Each row is one of 9 films that contain nitrogen, with its calculated electron affinity, band gap and ionisation energy. The method was PBEsol, and the program was Quantum ESPRESSO 7.5.

<table>
<tr><th>crystal</th><th>crystal structure</th><th>film</th><th>electron affinity (eV)</th><th>band gap (eV)</th><th>ionisation energy (eV)</th></tr>
<tr><td>ScGaIn2N4(11-20)</td><td>–</td><td>7 Å, Ga at the surface</td><td>4.4</td><td>1.4</td><td>5.75</td></tr>
<tr><td>Si2Ge2AsN3O2(100)</td><td>–</td><td>10 Å, As at the surface</td><td>3.9</td><td>1.4</td><td>5.31</td></tr>
<tr><td>YScInN3(110)</td><td>I4mm</td><td>9.3 Å</td><td>2.8</td><td>0.9</td><td>3.73</td></tr>
<tr><td>Hf2SN2(11-20)</td><td>P6_3/mmc</td><td>5.3 Å</td><td>4.9</td><td>1.4</td><td>6.30</td></tr>
<tr><td>Sc2GaN3(110)</td><td>I4/mmm</td><td>4.4 Å</td><td>2.6</td><td>1.2</td><td>3.85</td></tr>
<tr><td>KH2N(100)</td><td>P4_2/ncm</td><td>9.9 Å</td><td>1.6</td><td>2.1</td><td>3.69</td></tr>
<tr><td>SiN2(110)</td><td>Pa-3</td><td>7.9 Å</td><td>5.1</td><td>0.3</td><td>5.42</td></tr>
<tr><td>GaAlN2(110)</td><td>P4/mmm</td><td>18.6 Å</td><td>3.6</td><td>0.8</td><td>4.40</td></tr>
<tr><td>Sc3Al2N5(110)</td><td>C2/m</td><td>11.6 Å</td><td>4.0</td><td>0.7</td><td>4.64</td></tr>
</table>

No crystal in the table exceeds Hf2SN2(11-20) in ionisation energy, at 6.30 eV. None falls below KH2N(100), at 3.69 eV. Where the electron affinity is larger, the ionisation energy is mostly higher too. Compare YScInN3(110) with Sc2GaN3(110). The electron affinity is 2.8 eV for YScInN3(110) and 2.6 eV for Sc2GaN3(110). The ionisation energy is 3.73 eV and 3.85 eV. So YScInN3(110) has the larger electron affinity and yet the lower ionisation energy.